### Crystals of space group P6/mmm that contain tungsten: density and volume per atom

For 10 crystals of space group P6/mmm that contain tungsten, we calculated density and volume per atom with PBE, using the unnamed plane-wave code. The results are given in the following table. Unlike the other columns, the mean atomic mass is taken from the formula and not from the calculations.

| crystal | density (g/cm³) | mean atomic mass (u) | volume per atom (Å³) |
|---|---|---|---|
| WSi3C2 | 5.7 | 48.7 | 14.27 |
| Al6W | 2.4 | 49.4 | 34.18 |
| TaWSi4 | 5.2 | 79.5 | 25.54 |
| Sc2W | 7.5 | 91.3 | 20.11 |
| W2Cl3 | 6.0 | 94.8 | 26.41 |
| Ti3W2 | 7.1 | 102.3 | 23.91 |
| WTe3Cl2 | 4.9 | 106.3 | 35.91 |
| W3C2 | 11.0 | 115.1 | 17.31 |
| W3Si2 | 10.6 | 121.5 | 19.09 |
| NbW2 | 14.8 | 153.5 | 17.19 |

The density and the volume per atom tend to move in opposite directions: a higher density usually comes with a smaller volume per atom. An exception is found in Sc2W and WSi3C2. The density is 7.5 g/cm³ for Sc2W and 5.7 g/cm³ for WSi3C2, so Sc2W has the higher density, while its volume per atom, 20.11 Å³, is larger than that of WSi3C2, 14.27 Å³. Since density equals mean atomic mass over volume per atom, Sc2W can be denser than WSi3C2 despite having more volume per atom. This is the case here, because its atoms weigh 91.3 u on average against 48.7 u for WSi3C2.